### Computed density and elastic constant C13 of selected crystals of space group P3m1 that contain arsenic

For 13 crystals of space group P3m1 that contain arsenic, the density and elastic constant C13 were calculated with PBE using the unnamed code. The results are given in the table.

| crystal | density (g/cm³) | C13 (GPa) |
|---|---|---|
| CsAu3AsCl | 6.935 | 6.7 |
| In3Sb2As | 5.366 | 21.8 |
| In4SbAs3 | 5.348 | 23.8 |
| Ga2InSbAs2 | 5.233 | 24.6 |
| AlGa2Sb2As | 4.816 | 23.5 |
| AlGa2As2N | 4.810 | 43.2 |
| AlGaInAs3 | 4.730 | 28.5 |
| AlGa2SbAs2 | 4.686 | 26.5 |
| AlBAsN | 4.177 | 46.2 |
| Al2SbAs | 3.894 | 26.4 |
| AlGa2AsP2 | 3.856 | 33.8 |
| Al3As2P | 3.207 | 35.8 |
| Al2AsP | 2.997 | 35.8 |

A higher density is mostly accompanied by a lower elastic constant C13 in this table. An exception is AlGa2As2N: its density is higher than that of Al2SbAs (4.810 g/cm³ against 3.894 g/cm³), yet its elastic constant C13 is higher (43.2 GPa against 26.4 GPa). AlBAsN has the highest elastic constant C13 of all entries, 46.2 GPa, while CsAu3AsCl has the lowest elastic constant C13, 6.7 GPa. The mean elastic constant C13 is 33.3 GPa over the 9 entries that contain aluminium and 19.2 GPa over all other entries. The density is almost equal for AlGa2Sb2As and AlGa2As2N, at 4.816 g/cm³ and 4.810 g/cm³. The elastic constant C13, in contrast, is 23.5 GPa for AlGa2Sb2As and 43.2 GPa for AlGa2As2N. Calculations of this kind do not establish whether all of these crystals can be synthesized. Some of them exist only as computed structures.